# The Fermi velocity and density of states near the Fermi level of crystals of three elements

Calculations with revPBE in Elk 10.4.9 give the Fermi velocity and density of states near the Fermi level of the 12 crystals of three elements collected in the table. Before these calculations, the structures were relaxed with PBE. The mean atomic mass follows from the formula of each crystal and is not among the calculated results.

| crystal | mean atomic mass (u) | mean Fermi velocity (×10⁵ m/s) | DOS within 0.2 eV of the Fermi level (states/eV per atom) |
|---|---|---|---|
| Ta2VMn (P2/m) | 116.9 | 3.7 | 1.00 |
| LaCuAg (P-6m2) | 103.4 | 4.8 | 0.72 |
| In2CuSn (P3m1) | 103.0 | 8.7 | 0.48 |
| HfTaC2 (P4/mmm) | 95.9 | 7.9 | 0.27 |
| LiIn2Rh (Heusler) | 84.9 | 8.8 | 0.38 |
| AlNi2W (Heusler) | 82.1 | 3.8 | 0.67 |
| HfNbC2 (P4/mmm) | 73.9 | 7.0 | 0.30 |
| LiGa2Rh (Heusler) | 62.3 | 7.9 | 0.41 |
| AlNi2Mo (Heusler) | 60.1 | 3.1 | 0.87 |
| Nb2SiC (R-3m) | 56.5 | 4.7 | 0.68 |
| AlGaNi2 (Heusler) | 53.5 | 7.0 | 0.44 |
| LiAl2Rh (Heusler) | 41.0 | 8.1 | 0.37 |

By and large, the Fermi velocity falls as the density of states near the Fermi level rises in this table, so that a higher density of states near the Fermi level usually means a lower Fermi velocity. An exception is In2CuSn: its density of states near the Fermi level is higher than that of HfNbC2 (0.48 states/eV per atom against 0.30 states/eV per atom), yet its Fermi velocity is higher (8.7 ×10⁵ m/s against 7.0 ×10⁵ m/s). Looking down the column for Fermi velocity, we find the highest value for LiIn2Rh (8.8 ×10⁵ m/s) and the lowest for AlNi2Mo (3.1 ×10⁵ m/s). If we separate the 3 crystals that contain rhodium from the rest, we find a mean Fermi velocity of 8.3 ×10⁵ m/s for them and of 5.6 ×10⁵ m/s for the others. The series LiAl2Rh 8.1 ×10⁵ m/s, LiGa2Rh 7.9 ×10⁵ m/s, LiIn2Rh 8.8 ×10⁵ m/s differs in a single element, taken from further down the same group each time, yet the Fermi velocity does not follow a steady trend along it.